This table brings together 9 crystals of space group P6/mmm that contain copper and reports their volume per atom, density of states near the Fermi level and density, which we compute with r2SCAN in VASP. The formula alone determines the mean atomic mass, so this column is not a calculated result.

| crystal | volume per atom (Å³) | DOS within 0.2 eV of the Fermi level (states/eV per atom) | density (g/cm³) | mean atomic mass (u) |
|---|---|---|---|---|
| NaCu2 | 14.93 | 0.272 | 5.56 | 50.0 |
| LiCu5 | 13.48 | 0.284 | 6.66 | 54.1 |
| CaCu5 | 14.83 | 0.402 | 6.68 | 59.6 |
| CdCu5 | 13.78 | 0.323 | 8.64 | 71.7 |
| LaCu5 | 15.57 | 0.656 | 8.11 | 76.1 |
| Nb4Cu3 | 15.20 | 0.860 | 8.78 | 80.3 |
| LuCu5 | 14.20 | 0.481 | 9.60 | 82.1 |
| LaCu2 | 20.62 | 0.598 | 7.14 | 88.7 |
| Ta4Cu3 | 15.19 | 0.736 | 14.28 | 130.6 |

LiCu5 has the smallest volume per atom of the set and LaCu2 the largest, with 13.48 Å³ and 20.62 Å³. The table shows a tendency for the density of states near the Fermi level to increase along with the volume per atom. One exception involves NaCu2 and CdCu5. Although NaCu2 has the larger volume per atom, with 14.93 Å³ against 13.78 Å³, its density of states near the Fermi level of 0.272 states/eV per atom is lower than that of CdCu5, 0.323 states/eV per atom. For NaCu2 the volume per atom is 14.93 Å³ and for Nb4Cu3 it is 15.20 Å³, almost the same, but the density of states near the Fermi level reaches 0.272 states/eV per atom and 0.860 states/eV per atom respectively.